### Table of computed volume per atom, formation energy, minimum optical phonon frequency and maximum zone-centre phonon frequency without LO shift for crystals that contain titanium

Calculations with PET-OMat-S in UPET provided the volume per atom, formation energy, minimum optical phonon frequency and maximum zone-centre phonon frequency without LO shift of the 13 crystals that contain titanium collected in the following table.

<table>
<tr><th>crystal</th><th>structure</th><th>volume per atom (Å³)</th><th>formation energy (eV/atom)</th><th>min. optical phonon at Γ (cm⁻¹)</th><th>max. phonon at Γ, no LO shift (cm⁻¹)</th></tr>
<tr><td>Ti3Ag5</td><td>P4/mmm</td><td>17.4</td><td>0.0677</td><td>70.0</td><td>213.3</td></tr>
<tr><td>TiCuMo</td><td>P4/nmm</td><td>14.7</td><td>-0.1650</td><td>112.4</td><td>282.5</td></tr>
<tr><td>ZrTi2MoSi4</td><td>Pmmm</td><td>15.6</td><td>-0.3981</td><td>-123.6</td><td>403.6</td></tr>
<tr><td>ZrTi2VSi6Ge2</td><td>C2</td><td>14.9</td><td>-0.4611</td><td>138.2</td><td>385.4</td></tr>
<tr><td>ZrHf2TiSi4</td><td>Pmmm</td><td>17.2</td><td>-0.4780</td><td>-81.6</td><td>354.8</td></tr>
<tr><td>TiAlMoC</td><td>P-3m1</td><td>13.7</td><td>-0.4926</td><td>88.7</td><td>655.1</td></tr>
<tr><td>TiSiN</td><td>Pmn2_1</td><td>12.3</td><td>-0.5350</td><td>119.4</td><td>550.5</td></tr>
<tr><td>ZrTi2WSi4</td><td>Pm</td><td>15.3</td><td>-0.5945</td><td>124.8</td><td>439.8</td></tr>
<tr><td>ZrHfTi2Si4</td><td>Pm</td><td>16.2</td><td>-0.8122</td><td>134.0</td><td>413.6</td></tr>
<tr><td>TiMoN2</td><td>C2</td><td>9.9</td><td>-1.0032</td><td>-173.7</td><td>603.4</td></tr>
<tr><td>TiTa2CN2</td><td>P-6m2</td><td>10.8</td><td>-1.0202</td><td>106.8</td><td>650.7</td></tr>
<tr><td>Ti4FeS8</td><td>F-43m</td><td>19.1</td><td>-1.1795</td><td>43.6</td><td>366.5</td></tr>
<tr><td>BaTi2PbS6</td><td>P4/mmm</td><td>22.2</td><td>-1.1923</td><td>-160.1</td><td>376.5</td></tr>
</table>

The volume per atom and the maximum zone-centre phonon frequency without LO shift vary largely in opposite directions: a larger volume per atom usually coincides with a lower maximum zone-centre phonon frequency without LO shift. One deviation concerns ZrHfTi2Si4 and TiCuMo. The volume per atom is larger for ZrHfTi2Si4, at 16.2 Å³ against 14.7 Å³, but the maximum zone-centre phonon frequency without LO shift of ZrHfTi2Si4, 413.6 cm⁻¹, is higher than that of TiCuMo, 282.5 cm⁻¹. On average, the volume per atom is 11.0 Å³ for the 3 crystals that contain nitrogen and 16.6 Å³ for the others. The largest volume per atom in the table belongs to BaTi2PbS6, with 22.2 Å³. The smallest volume per atom is that of TiMoN2, with 9.9 Å³. Where a phonon frequency in the table is negative, the value is to be read as imaginary, and the structure is accordingly not stable in this form.